The table holds 8 films with (001) faces. It lists their minimum direct gap and electron affinity. SIESTA 5.4.2 was used to compute these with WC. Before these calculations, the structures had been relaxed with PBE.

| crystal | crystal structure | film | minimum direct gap (eV) | electron affinity (eV) |
|---|---|---|---|---|
| TiO2(001) | Pnma | 9.1 Å | 2.61 | 3.9 |
| Na4SnS4(001) | P-42_1c | 14.0 Å | 2.02 | 3.7 |
| ZnSnO3(001) | C2/m | 7.6 Å | 1.66 | 5.9 |
| K2Au2GeSe4(001) | Fddd | 11.8 Å | 1.62 | 3.2 |
| Mg2ZnO3(001) | Immm | 9.1 Å | 1.46 | 2.7 |
| In2WO6(001) | P4_2/mnm | 19.3 Å | 1.15 | 3.5 |
| SrCuO2(001) | Cmcm | 8.0 Å | 0.53 | 3.1 |
| YN(001) | rock salt | 4.9 Å | 0.53 | 2.2 |

The largest electron affinity belongs to ZnSnO3(001), with 5.9 eV. The smallest belongs to YN(001), with 2.2 eV. Crystals with a larger electron affinity mostly have a larger minimum direct gap as well. This is a tendency, not a strict rule. ZnSnO3(001) and TiO2(001) go against this tendency. ZnSnO3(001) has the larger electron affinity, 5.9 eV against 3.9 eV. Yet its minimum direct gap is smaller, 1.66 eV against 2.61 eV.